### Calculated density of states near the Fermi level and surface energy of films with (100) faces that contain silicon

For 8 films with (100) faces that contain silicon, I computed the density of states near the Fermi level and surface energy with GPAW 26.7.0 at the PBE level, and the results are collected in the following table.

| crystal | crystal structure | film | DOS within 0.2 eV of the Fermi level (states/eV per atom) | surface energy (J/m²) |
|---|---|---|---|---|
| WMoSi4(100) | C2/m | 15.8 Å | 0.313 | 2.395 |
| MoSiGe(100) | Pmn2_1 | 6.8 Å | 0.387 | 1.942 |
| TaMnSi4(100) | C2/m | 15.6 Å | 0.464 | 1.492 |
| CoAuSi2(100) | Pmn2_1 | 7.0 Å | 0.576 | 1.298 |
| CoNiSiGe(100) | P2_1 | 9.2 Å | 0.628 | 1.127 |
| CoMoSi(100) | Pnma | 12.1 Å | 0.973 | 3.090 |
| ScZr3Si4(100) | Imm2 | 3.8 Å | 0.992 | 2.170 |
| CoNiSi(100) | Pmn2_1 | 5.5 Å | 1.219 | 2.250 |

I find no clear connection between the surface energy and the density of states near the Fermi level of these crystals.